# A look at mean nearest-neighbour distance and surface energy across films with (11-20) faces

Here are 9 films with (11-20) faces, and for each one we've got the mean nearest-neighbour distance and surface energy, computed with MACE-MPA-0 using MACE.

| crystal | crystal structure | film | mean nearest-neighbour distance (Å) | surface energy (J/m²) |
|---|---|---|---|---|
| AlCo2Si2(11-20) | P-3m1 | 7.8 Å | 2.283 | 1.57 |
| TlBiSe2(11-20) | R-3m | 6.5 Å | 2.997 | 0.40 |
| Al4AsP3(11-20) | R3m | 9.8 Å | 2.351 | 0.79 |
| GaAlAs2(11-20) | R3m | 10.0 Å | 2.456 | 0.62 |
| CoCu3(11-20) | R-3m | 6.2 Å | 2.442 | 1.71 |
| TiAl2Co(11-20) | R3m | 8.5 Å | 2.442 | 1.38 |
| Al3Ni(11-20) | R-3m | 7.2 Å | 2.497 | 1.18 |
| Cd2HgSeS2(11-20) | P3m1 | 6.4 Å | 2.556 | 0.27 |
| CsRbI2(11-20) | R-3m | 8.1 Å | 3.743 | 0.20 |

Crystals with a higher surface energy mostly have a smaller mean nearest-neighbour distance. CoCu3(11-20) and Al4AsP3(11-20) don't follow the trend. The surface energy of CoCu3(11-20) is 1.71 J/m², that of Al4AsP3(11-20) 0.79 J/m², yet CoCu3(11-20) has the larger mean nearest-neighbour distance: 2.442 Å against 2.351 Å.